## Crystals that contain tantalum and their densities of states near the Fermi level

The table lists the densities of states near the Fermi level of 9 crystals that contain tantalum, calculated with LDA (VWN) in FLEUR. All values refer to crystal structures that had been relaxed with PBEsol in an earlier step. Unlike the other columns, the mean atomic mass is determined by the formula alone and was not calculated.

```
crystal   structure  DOS within 0.2 eV of the Fermi level (states/eV per atom)  mean atomic mass (u)
Ta2WC3        P-3m1                                                      0.371                 96.96
TiTaSi4        F222                                                      0.255                 56.86
Ta4Ru2N3       C2/m                                                      0.599                107.55
Ta2WMo2        Fmmm                                                      0.544                147.53
TaMoB4         Pmmm                                                      0.388                 53.36
TaP4         P4/mmm                                                      0.400                 60.97
TaC          P6_3mc                                                      0.359                 96.48
Ta2W3          R-3m                                                      0.409                182.68
Ta2Si3C5        R3m                                                      0.210                 50.62
```

Ta4Ru2N3 and Ta2Si3C5 mark the two ends of the density of states near the Fermi level range, at 0.599 states/eV per atom and 0.210 states/eV per atom respectively. A higher mean atomic mass is, for most entries, accompanied by a higher density of states near the Fermi level. One exception concerns Ta2WC3 and TaP4. The mean atomic mass is higher for Ta2WC3 (96.96 u) than for TaP4 (60.97 u), whereas the density of states near the Fermi level is lower for Ta2WC3 (0.371 states/eV per atom) than for TaP4 (0.400 states/eV per atom). Separating the 3 crystals that contain carbon from the others gives mean densities of states near the Fermi level of 0.313 states/eV per atom and 0.432 states/eV per atom, respectively.